# Crystals that contain tin: density and volume per atom

Quantum ESPRESSO calculations with PBE gave the density and volume per atom of the 7 crystals that contain tin set out in the table.

```json
[
  {"crystal": "Ca2TiSnO6 (P4/mmm)", "density (g/cm³)": 4.5, "volume per atom (Å³)": 12.537},
  {"crystal": "MgSnO2 (P4/nmm)", "density (g/cm³)": 5.1, "volume per atom (Å³)": 14.297},
  {"crystal": "GeSnO4 (P-42_1m)", "density (g/cm³)": 6.3, "volume per atom (Å³)": 11.138},
  {"crystal": "Sn2Sb2O7 (Fd-3m)", "density (g/cm³)": 6.5, "volume per atom (Å³)": 13.705},
  {"crystal": "YSn3 (Cu3Au type)", "density (g/cm³)": 7.0, "volume per atom (Å³)": 26.358},
  {"crystal": "FeSn (P6/mmm)", "density (g/cm³)": 8.0, "volume per atom (Å³)": 18.203},
  {"crystal": "BaHfSnPbO6 (I-4)", "density (g/cm³)": 8.6, "volume per atom (Å³)": 14.317}
]
```

The largest volume per atom in the table belongs to YSn3 (26.358 Å³), and the smallest to GeSnO4 (11.138 Å³). By and large, the volume per atom rises with the density. Crystals whose density is higher tend to have a volume per atom that is larger. Compare BaHfSnPbO6 and YSn3. Although BaHfSnPbO6 has the higher density (8.6 g/cm³, with 7.0 g/cm³ for YSn3), its volume per atom is smaller, at 14.317 Å³ against 26.358 Å³. Density is the mean atomic mass divided by the volume per atom. With mass in u and volume in Å³, multiplying by 1.6605 gives g/cm³.